The table collects calculated energy above the bulk, mean nearest-neighbour distance and layer spacing for 8 sheets that contain scandium. The method was MACE-MPA-0+D3(BJ), and the program MACE.

| crystal | form | energy above the bulk (J/m²) | mean nearest-neighbour distance (Å) | layer spacing (Å) |
|---|---|---|---|---|
| ScAlO3 | 3 layers | 1.2 | 1.8740 | 6.6852 |
| ScBiTeSe2 | 3 layers | 0.5 | 2.8273 | 9.6374 |
| Sc2Sb2Te5Se | 2 layers | 0.5 | 2.8861 | 10.1011 |
| Sc4Te3Se3 | 2 layers | 0.4 | 2.7059 | 9.6992 |
| Sc2Te3 | 2 layers | 0.4 | 2.8673 | 10.0326 |
| ScVAs2Br2 | 2 layers | 0.4 | 2.5299 | 6.3194 |
| ScNbBr2N2 | 2 layers | 0.3 | 2.2790 | 8.3841 |
| ScAgBr4 | 2 layers | 0.2 | 2.6848 | 6.2528 |

There is a tendency for layer spacing and mean nearest-neighbour distance to go together: a larger layer spacing generally comes with a larger mean nearest-neighbour distance. The tendency has exceptions. One is ScAlO3, which has a larger layer spacing than ScAgBr4 (6.6852 Å against 6.2528 Å) but a mean nearest-neighbour distance of 1.8740 Å, smaller than the 2.6848 Å of ScAgBr4. The layer spacing ranges from 6.2528 Å for ScAgBr4 to 10.1011 Å for Sc2Sb2Te5Se.